### Crystals of space group Pm: volume per atom, density, density of states near the Fermi level and formation energy

We calculated the volume per atom, density, density of states near the Fermi level and formation energy of 8 crystals of space group Pm. The method was PBEsol, and the program was VASP.

```
crystal,volume per atom (Å³),density (g/cm³),DOS within 0.2 eV of the Fermi level (states/eV per atom),formation energy (eV/atom)
AlGa2SbN4,12.4,5.751,0.07,-0.37
Ni3RuSiGe3,13.2,8.243,0.27,-0.42
CoNi2PtSi4,12.5,8.039,0.28,-0.65
Pd3PtSi3Ge,15.0,9.315,0.28,-0.62
NiPd2IrGe4,15.1,10.397,0.28,-0.42
VPd3Pt2Si3,14.1,11.013,0.52,-0.63
BaCaRu2O6,12.2,6.483,0.55,-1.82
Co2NiPd3Si3,12.4,8.621,0.68,-0.57
```

Sorting by density roughly sorts the crystals by volume per atom as well. Where the density is higher, the volume per atom is usually larger. The trend does not hold for Co2NiPd3Si3 and CoNi2PtSi4. Co2NiPd3Si3 has a higher density than CoNi2PtSi4 (8.621 g/cm³ and 8.039 g/cm³). Its volume per atom of 12.4 Å³ is still smaller than the 12.5 Å³ of CoNi2PtSi4.

Each density in this study is computed from the mean atomic mass and the volume per atom. The mass in u is divided by the volume in Å³. The factor 1.6605 then converts this ratio to g/cm³. Averaged over the 4 crystals that contain palladium, the density is 9.837 g/cm³. Averaged over the rest, it is 7.129 g/cm³. Some of these crystals exist only on paper. Calculations of this kind do not show whether all of them can be made.